Table of mean nearest-neighbour distance, band gap and density for crystals of space group C2/m that contain silicon

Each of the 7 crystals of space group C2/m that contain silicon in this table comes with its mean nearest-neighbour distance, band gap and density, as calculated with r2SCAN in VASP.

\begin{tabular}{lrrr}
\hline
crystal & mean nearest-neighbour distance (Å) & band gap (eV) & density (g/cm³) \\
\hline
Sc2Si2O7 & 1.710 & 4.935 & 3.368 \\
Y2Si2O7 & 1.741 & 5.443 & 4.004 \\
La2Si2O7 & 1.772 & 5.107 & 4.587 \\
ZrHfCo4Si4 & 2.347 & 0.000 & 7.796 \\
ZrHfCo2Ni2Si4 & 2.358 & 0.000 & 7.714 \\
SiGe & 2.384 & 0.668 & 3.921 \\
Pd2W3Si4 & 2.553 & 0.000 & 11.342 \\
\hline
\end{tabular}

There is a clear tendency here for a larger band gap to come with a smaller mean nearest-neighbour distance. The trend does not hold for SiGe and ZrHfCo4Si4. With 0.668 eV against 0.000 eV, SiGe is the one whose band gap is larger, but its mean nearest-neighbour distance is larger (2.384 Å against 2.347 Å). Among the 3 crystals that contain oxygen, the mean band gap is 5.162 eV. The remaining crystals average 0.167 eV.